For 8 point defects in crystals that contain aluminium, the maximum shift of a host atom, outward shift of the neighbours and defect formation energy were calculated with SevenNet-0 using SevenNet, and the results are given below.

| crystal | crystal structure | defect | max. shift of a host atom (Å) | mean outward shift of neighbours (Å) | defect formation energy (eV) |
|---|---|---|---|---|---|
| Ti2AlN | P6_3/mmc | Al-on-N antisite, cell of 32 atoms | 0.3 | 0.296 | 8.07 |
| Al2GaAs2P | P3m1 | Al-on-P antisite, cell of 24 atoms | 0.2 | 0.153 | 2.45 |
| AlInP2 | P-4m2 | In-on-P antisite, cell of 32 atoms | 0.3 | 0.223 | 2.22 |
| VAl3 | I4/mmm | Al-on-V antisite, cell of 36 atoms | 0.0 | 0.032 | 0.94 |
| Al | fcc | Al vacancy, cell of 26 atoms | 0.0 | -0.021 | 0.61 |
| YAl2Ge2 | P-3m1 | Al vacancy, cell of 29 atoms | 0.2 | 0.032 | 0.53 |
| TiTaAl6 | P-6m2 | Ta-on-Al antisite (site 1 of 2), cell of 24 atoms | 0.1 | 0.004 | 0.25 |
| AlGaO3 | Cm | Al-on-Ga antisite (6-fold site), cell of 30 atoms | 0.1 | -0.061 | -2.95 |

Of all entries, the defect formation energy of the Al-on-N antisite in Ti2AlN was highest (8.07 eV), and that of the Al-on-Ga antisite in AlGaO3 was lowest (-2.95 eV). A higher defect formation energy generally went together with a larger outward shift of the neighbours. The Al-on-P antisite in Al2GaAs2P was an exception when compared with the In-on-P antisite in AlInP2. Its defect formation energy was higher, 2.45 eV against 2.22 eV, and yet its outward shift of the neighbours was smaller, 0.153 Å against 0.223 Å. Defect energies were given for neutral defects, with atoms exchanged with the pure elements.